The table below holds the work function, surface energy and density of states near the Fermi level of 11 films with (010) faces. All values were calculated with PBEsol in GPAW.

| crystal | crystal structure | film | work function (eV) | surface energy (J/m²) | DOS within 0.2 eV of the Fermi level (states/eV per atom) |
|---|---|---|---|---|---|
| Ca2GaSb(010) | Amm2 | 9.2 Å | 3.5 | 0.86 | 0.686 |
| PtGe2(010) | Pnnm | 12.4 Å | 4.6 | 1.29 | 0.436 |
| Al3CoNiPt(010) | Amm2 | 6.2 Å | 4.9 | 1.71 | 0.533 |
| TiAl5AgW2(010) | Fmm2 | 6.7 Å | 4.4 | 1.89 | 0.851 |
| TiNiS2(010) | Imm2 | 5.6 Å | 4.8 | 1.90 | 1.099 |
| TiSiGe(010) | P2_1/c | 4.9 Å | 4.0 | 1.92 | 0.651 |
| FeSiGe(010) | Ima2 | 11.4 Å | 4.9 | 1.92 | 0.544 |
| TiVSi4(010) | Amm2 | 6.9 Å | 4.6 | 2.00 | 0.533 |
| Ru2AsP(010) | Pmn2_1 | 16.9 Å | 4.7 | 2.12 | 0.752 |
| NbW2MoSi8(010) | Cmmm | 4.0 Å | 4.5 | 2.53 | 1.075 |
| W6C5(010) | C2/m | 13.7 Å | 4.7 | 3.11 | 0.451 |

No crystal in the table exceeds the density of states near the Fermi level of TiNiS2(010) (1.099 states/eV per atom), and none falls below that of PtGe2(010) (0.436 states/eV per atom). The values of work function and density of states near the Fermi level in the table appear unrelated. Among the crystals, 3 contain germanium. Their mean density of states near the Fermi level is 0.544 states/eV per atom, that of the others 0.748 states/eV per atom.